Below you'll find mean nearest-neighbour distance, lattice parameter c, density and formation energy of 6 crystals of space group P-62m that contain platinum, as calculated with r2SCAN in GPAW.

| crystal | mean nearest-neighbour distance (Å) | c (Å) | density (g/cm³) | formation energy (eV/atom) |
|---|---|---|---|---|
| GaPt2 | 2.6285 | 2.8911 | 17.014 | −0.520 |
| Pt2Ge | 2.4878 | 3.5750 | 16.534 | −0.378 |
| Pt2Si | 2.4192 | 3.6206 | 15.805 | −0.635 |
| LuPtSn | 2.8409 | 3.9451 | 12.993 | −1.132 |
| Pd3Pt3Si2Ge | 2.4513 | 3.7086 | 12.817 | −0.629 |
| Ti3Pt3Si2Ge | 2.5054 | 3.8123 | 10.403 | −0.939 |

For GaPt2 the lattice parameter c is 2.8911 Å, the smallest in the set, whereas LuPtSn reaches 3.9451 Å, the largest. Mostly, the crystals with a higher formation energy show a smaller lattice parameter c. Pt2Ge goes against this: its formation energy is higher than that of GaPt2 (−0.378 eV/atom against −0.520 eV/atom), yet its lattice parameter c is larger, 3.5750 Å against 2.8911 Å.